## Elemental crystals and their calculated elastic constant C11, density and elastic constant C12

Calculations with LAK in VASP 6.6.1 supply the elastic constant C11, density and elastic constant C12 of 14 elemental crystals, and these values make up the table below.

| crystal | structure | C11 (GPa) | density (g/cm³) | C12 (GPa) |
|---|---|---|---|---|
| Na | bcc | 22.66 | 1.025 | 12.2 |
| Sn | diamond | 58.15 | 5.178 | 24.2 |
| Au | fcc | 110.50 | 16.988 | 95.7 |
| Ge | diamond | 116.31 | 4.965 | 36.4 |
| Ti | fcc | 133.77 | 4.367 | 95.1 |
| Si | diamond | 175.40 | 2.290 | 58.4 |
| Co | fcc | 242.06 | 8.463 | 155.0 |
| Ta | bcc | 247.83 | 15.806 | 166.9 |
| Ni | fcc | 296.23 | 8.736 | 156.8 |
| Rh | fcc | 359.29 | 11.786 | 153.8 |
| Ru | fcc | 422.52 | 11.872 | 207.8 |
| Mo | bcc | 451.19 | 9.758 | 140.3 |
| Cr | bcc | 510.97 | 7.359 | 136.9 |
| Ir | fcc | 559.48 | 21.830 | 204.9 |

In most cases, the crystals whose elastic constant C12 is higher are also those whose density is higher. Consider, as a counterexample, Ni and Au. The elastic constant C12 is 156.8 GPa for Ni and 95.7 GPa for Au, whereas the density is 8.736 g/cm³ and 16.988 g/cm³, so the density of Ni is lower despite its higher elastic constant C12. The 3 crystals that have the diamond structure have a mean density of 4.144 g/cm³, the others one of 10.726 g/cm³.